This table covers 9 crystals of space group I4/mmm that contain copper. Its columns show the lattice parameter a and maximum zone-centre phonon frequency without LO shift. Each value is the result of a calculation with HSE06, done in the unnamed plane-wave code.

\begin{tabular}{lrr}
\hline
crystal & a (Å) & max. phonon at Γ, no LO shift (cm⁻¹) \\
\hline
InNi2Cu & 3.93 & 240.5 \\
Cu3Pd & 3.76 & 229.7 \\
InCuAu2 & 4.27 & 152.8 \\
Zn2AlCu5 & 3.79 & 279.2 \\
Al4Co2CuRu & 3.94 & 400.5 \\
AlCu5Hg2 & 4.29 & 277.6 \\
InCuAg2 & 4.08 & 158.2 \\
V7Cu & 4.17 & 316.9 \\
InCuPd2 & 4.14 & 195.7 \\
\hline
\end{tabular}

In this set, the lattice parameter a does not track the maximum zone-centre phonon frequency without LO shift. The two seem unrelated.